Density and lattice parameter b calculated for crystals of space group P2/m that contain nitrogen

Using VASP with r2SCAN, we calculated the density and lattice parameter b of 9 crystals of space group P2/m that contain nitrogen. The table summarizes the values. The mean atomic mass in the table is not a result of the calculations. It follows directly from the formula.

```
crystal     density (g/cm³)  mean atomic mass (u)  b (Å)
ZrMo3N4               8.572                  54.4  2.928
Ti6CN5                5.307                  30.8  3.009
ZrTi2N3               6.059                  38.2  3.094
ZrNb2N3               7.913                  53.2  3.159
Hf5TiN6              12.642                  85.4  3.168
ZrHfTiRuN4            9.156                  59.3  3.209
Zr2HfN2               9.038                  77.8  3.246
LuSc2InN4             7.367                  54.5  3.270
Y3Sc2AlN6             5.144                  39.0  3.283
```

Of the crystals in the table, Hf5TiN6 has the highest density, at 12.642 g/cm³, and Y3Sc2AlN6 has the lowest, at 5.144 g/cm³. The density and the mean atomic mass mostly move in the same direction. A crystal with a higher density usually also has a higher mean atomic mass. Comparing ZrMo3N4 with LuSc2InN4 shows an exception. The density of ZrMo3N4 is higher (8.572 g/cm³ against 7.367 g/cm³), while its mean atomic mass is lower (54.4 u against 54.5 u). The volume per atom explains the result. At 12.276 Å³, the atoms of LuSc2InN4 take up more room than those of ZrMo3N4, at 10.536 Å³. Since density is mean atomic mass divided by volume per atom, this makes LuSc2InN4 the less dense crystal despite its heavier atoms. The 3 crystals that contain hafnium have a mean density of 10.279 g/cm³. For the others, the mean is 6.727 g/cm³.